### Calculated bulk modulus and minimum optical phonon frequency for crystals of space group P2/m

The bulk modulus and minimum optical phonon frequency of 7 crystals of space group P2/m were computed in LAMMPS at the MEAM level and are listed here.

```
crystal   bulk modulus (GPa)  min. optical phonon at Γ (cm⁻¹)
Ni5Pd                    187                            117.6
CoCu5                    156                            101.5
Ni5Pt                    200                            100.3
MnFe7                    166                             93.7
Fe7Co6Ni                 211                             88.5
Fe2CoNi                  196                             67.4
NiPt7                    276                             59.5
```

- In most pairs, the crystal with the higher bulk modulus has the lower minimum optical phonon frequency.
- Compare Ni5Pd with CoCu5: the bulk modulus is 187 GPa against 156 GPa, while the minimum optical phonon frequency is 117.6 cm⁻¹ against 101.5 cm⁻¹, so Ni5Pd has the higher minimum optical phonon frequency despite the higher bulk modulus.
- NiPt7 has the highest bulk modulus, 276 GPa, while CoCu5 has the lowest, 156 GPa.